Data set: minimum direct gaps of crystals of space group P2_1/m

The table below gives calculated minimum direct gaps for 17 crystals of space group P2_1/m, obtained with HSE06@PBE as implemented in GPAW. Geometry relaxation was done separately with r2SCAN+D3(BJ), and the resulting structures were used as they stood. Mean atomic masses are included for reference and are derived from the formulae, not from the calculations.

```
crystal,minimum direct gap (eV),mean atomic mass (u)
ZnSnO2,2.22,54
SbAsO4,4.80,43
H6C6Br3N,4.46,21
HfS3,2.06,69
Sn2SeS3,1.66,69
ZrS3,2.19,47
BiSbTe3,0.61,143
W2SeS3,1.95,90
Mo2SeS3,1.85,61
HfSeS,1.70,97
SbPO4,5.88,36
Mo2TeSe2S,1.76,85
SnSeS,1.67,77
WMoSe3S,1.71,91
CdSnO2,1.58,66
Ga3InSe4,1.47,80
MgSnO2,3.17,44
```

Of the crystals listed, BiSbTe3 has the smallest minimum direct gap (0.61 eV) and SbPO4 the largest (5.88 eV). In most cases, the entries with a larger minimum direct gap are those with a lower mean atomic mass. The trend does not hold for W2SeS3 and CdSnO2. Although W2SeS3 has the larger minimum direct gap of the two (1.95 eV versus 1.58 eV), its mean atomic mass of 90 u is higher than that of CdSnO2 (66 u). Splitting the table, the 3 crystals that contain antimony average 3.76 eV in minimum direct gap, and the remainder 2.10 eV.